**Mean nearest-neighbour distance, formation energy and band gap of crystals that contain gallium**

For 12 crystals that contain gallium, the mean nearest-neighbour distance, formation energy and band gap were calculated with r2SCAN+rVV10 using the unnamed code, and the results are given below. Mean atomic masses were taken from the formulas and did not come from the calculations.

| crystal | structure | mean nearest-neighbour distance (Å) | formation energy (eV/atom) | mean atomic mass (u) | band gap (eV) |
|---|---|---|---|---|---|
| V3Ga3N8 | P-6 | 1.7860 | −0.67 | 33.86 | 0.20 |
| AlGa5N6 | P3m1 | 1.9264 | −0.87 | 38.30 | 2.62 |
| Ti2GaC | R-3m | 2.2809 | −0.86 | 44.37 | 0.00 |
| Y2ScGaN4 | R3m | 2.2937 | −1.56 | 43.56 | 0.93 |
| CrGa2S4 | P-3m1 | 2.2962 | −0.89 | 45.67 | 0.00 |
| Al4GaP5 | Imm2 | 2.3646 | −0.69 | 33.25 | 1.85 |
| Al3GaInP5 | R3m | 2.3762 | −0.59 | 42.04 | 1.39 |
| GaSe | P-6m2 | 2.4447 | −0.68 | 74.35 | 1.42 |
| GaRh5P | P4/mmm | 2.4563 | −0.46 | 87.89 | 0.00 |
| GaTlSeS | P-6m2 | 2.5319 | −0.45 | 96.28 | 0.70 |
| GaCu6Sn | P-6m2 | 2.5707 | −0.03 | 71.21 | 0.00 |
| AlGa4In3Sb8 | Pm | 2.6745 | −0.19 | 101.53 | 0.24 |

The calculated formation energy was highest for GaCu6Sn (−0.03 eV/atom) and lowest for Y2ScGaN4 (−1.56 eV/atom). A higher formation energy generally went together with a larger mean nearest-neighbour distance. One exception was V3Ga3N8: its formation energy was higher than that of CrGa2S4 (−0.67 eV/atom against −0.89 eV/atom), yet its mean nearest-neighbour distance was smaller (1.7860 Å against 2.2962 Å). It was not shown by calculations of this kind that all of these crystals can be made, and some exist only on paper.